## Computed ionisation energy, electron affinity and band gap across films with (111) faces that contain silicon

Listed below are the ionisation energy, electron affinity and band gap of 6 films with (111) faces that contain silicon. The numbers come from calculations with r2SCAN as the method and VASP as the code. Structural relaxation was not part of these runs. It had been done before, with PBEsol.

```
crystal	crystal structure	film	ionisation energy (eV)	electron affinity (eV)	band gap (eV)
Si3Br(111)	–	9 Å, H-capped, Br at the surface	5.5	4.4	1.1
Si3F(111)	–	9 Å, H-capped, F at the surface	6.9	5.8	1.1
Si3H(111)	–	9 Å, H-capped, H at the surface	5.0	3.6	1.3
Si(111)	diamond	6.3 Å, H-capped	5.1	3.4	1.6
Mg2Si(111)	antifluorite	18.3 Å	3.3	2.7	0.6
Si3Cl(111)	–	9 Å, H-capped, Cl at the surface	5.9	4.7	1.2
```

The highest ionisation energy in this set belongs to Si3F(111) (6.9 eV) and the lowest to Mg2Si(111) (3.3 eV). In most pairs of crystals, the one with the larger electron affinity also has the higher ionisation energy. Compare Si3H(111) with Si(111): although Si3H(111) has the larger electron affinity, 3.6 eV as opposed to 3.4 eV, its ionisation energy (5.0 eV) is lower than that of Si(111) (5.1 eV).